Work function, mean nearest-neighbour distance, surface energy and density of states near the Fermi level of films with (010) faces

All values in the table are calculated. They cover the work function, mean nearest-neighbour distance, surface energy and density of states near the Fermi level of 13 films with (010) faces and come from PBE runs in the unnamed plane-wave code.

| crystal | crystal structure | film | work function (eV) | mean nearest-neighbour distance (Å) | surface energy (J/m²) | DOS within 0.2 eV of the Fermi level (states/eV per atom) |
|---|---|---|---|---|---|---|
| BaAu2PbO4(010) | C2/m | 5.7 Å | 4.612 | 2.08 | 0.3 | 0.60 |
| NaLaNi2O4(010) | Amm2 | 9.1 Å | 3.010 | 1.96 | 0.8 | 0.35 |
| CuAuSn2(010) | Imm2 | 10.7 Å | 4.423 | 2.68 | 0.9 | 0.53 |
| NaY2ScS4(010) | C2/m | 7.7 Å | 2.827 | 2.63 | 0.9 | 0.46 |
| Mg2PdPt(010) | C2/m | 9.0 Å | 3.818 | 2.67 | 1.0 | 0.43 |
| CaLaCu4Ge4(010) | C2/m | 6.3 Å | 3.971 | 2.57 | 1.1 | 0.48 |
| NiPdSiGe(010) | Pmn2_1 | 11.5 Å | 4.716 | 2.38 | 1.3 | 0.54 |
| NiPdGe2(010) | Pmn2_1 | 11.2 Å | 4.524 | 2.44 | 1.4 | 0.46 |
| Ni2SiGe(010) | P2_1/m | 5.1 Å | 4.514 | 2.28 | 1.5 | 0.51 |
| TiAl2(010) | Cmmm | 12.2 Å | 4.245 | 2.73 | 1.6 | 0.48 |
| Fe3Ni2(010) | Fmmm | 5.7 Å | 4.718 | 2.43 | 2.3 | 1.15 |
| HfNbN2(010) | C2/m | 7.7 Å | 3.961 | 2.13 | 2.4 | 0.61 |
| VNiPt(010) | Imm2 | 7.3 Å | 4.551 | 2.51 | 2.7 | 1.32 |

Of these crystals, VNiPt(010) has the highest density of states near the Fermi level, at 1.32 states/eV per atom, whilst NaLaNi2O4(010) has the lowest density of states near the Fermi level, at 0.35 states/eV per atom. In most cases a crystal with a larger work function also has a higher density of states near the Fermi level. The tendency does not hold for NiPdGe2(010) against HfNbN2(010): the work function is larger for NiPdGe2(010) (4.524 eV against 3.961 eV), whereas its density of states near the Fermi level is lower (0.46 states/eV per atom against 0.61 states/eV per atom). The work function hardly separates BaAu2PbO4(010) (4.612 eV) from VNiPt(010) (4.551 eV), yet their densities of states near the Fermi level are 0.60 states/eV per atom and 1.32 states/eV per atom.